Calculated volume per atom and net spin moment per atom for crystals that contain chromium

Calculated with LAK in VASP 6.6.1, the volume per atom and net spin moment per atom of 11 crystals that contain chromium are listed here.

| crystal | structure | volume per atom (Å³) | net moment per atom (μB) |
|---|---|---|---|
| TiCrCN | Cm | 9.7 | 0.00 |
| HfTi4CrN6 | P3m1 | 10.1 | 0.18 |
| Rb2CrF6 | Fm-3m | 16.4 | 0.22 |
| K2CrF6 | Fm-3m | 14.3 | 0.22 |
| CrSO6 | P4/mmm | 10.9 | 0.27 |
| Ta2CrN3 | P-62m | 11.1 | 0.28 |
| Cs2NaCrF6 | Fm-3m | 16.3 | 0.30 |
| TiCrSiC3 | P3m1 | 11.9 | 0.33 |
| MgCr2S4 | spinel | 19.4 | 0.86 |
| Cr2HgS4 | spinel | 20.4 | 0.86 |
| CrTe | NiAs type | 24.9 | 2.00 |

Net spin moment per atom and volume per atom tend to rise together in this table. An exception is TiCrSiC3. Its net spin moment per atom, 0.33 μB, is larger than that of Rb2CrF6, 0.22 μB, but its volume per atom, 11.9 Å³, is smaller than the 16.4 Å³ of Rb2CrF6. Volume per atom values of 11.1 Å³ for Ta2CrN3 and 14.3 Å³ for K2CrF6 give another exception: the volume per atom of Ta2CrN3 is smaller, although its net spin moment per atom is larger (0.28 μB against 0.22 μB).